In this example we look at 9 crystals that contain lithium. For each of them the table gives the volume per atom, shear modulus, longitudinal speed of sound and formation energy, all calculated with SevenNet-l3i5 using SevenNet.

\begin{tabular}{lrrrrr}
\hline
crystal & structure & volume per atom (Å³) & shear modulus (GPa) & longitudinal speed of sound (km/s) & formation energy (eV/atom) \\
\hline
LiMg2In2Ni3 & P-4m2 & 15.311 & 23.3 & 4.37 & -0.239 \\
Li2Zn2AgAu & P-6m2 & 16.174 & 11.9 & 3.24 & -0.308 \\
NaLiSe2 & P6\_3/mmc & 22.838 & 4.4 & 2.86 & -0.834 \\
Li6BiAsO8 & P2 & 9.757 & 48.3 & 5.52 & -1.655 \\
Li4NbZn3O8 & R-3m & 9.890 & 28.9 & 5.30 & -1.796 \\
LiAlSn2O6 & R3 & 10.932 & 77.1 & 6.63 & -1.992 \\
Na3LiB4O8 & P1 & 12.694 & 19.4 & 5.79 & -2.268 \\
RbLiTa2O6 & P4/mmm & 12.960 & 101.0 & 6.79 & -2.559 \\
Li3La2YO6 & C2/m & 17.226 & 23.8 & 5.54 & -2.765 \\
\hline
\end{tabular}

If we sort the table by formation energy, LiMg2In2Ni3 comes out on top with -0.239 eV/atom, and Li3La2YO6 sits at the bottom with -2.765 eV/atom. There is a clear inverse trend between the formation energy and the longitudinal speed of sound. On the whole, the crystals with a higher formation energy show a lower longitudinal speed of sound. Not every pair follows the trend, however. LiMg2In2Ni3 has a higher formation energy than NaLiSe2, with -0.239 eV/atom compared with -0.834 eV/atom, but its longitudinal speed of sound of 4.37 km/s is higher than the 2.86 km/s of NaLiSe2. If we separate the crystals that contain oxygen from the others, we find a mean formation energy of -2.172 eV/atom for these 6 and -0.460 eV/atom for the remaining ones.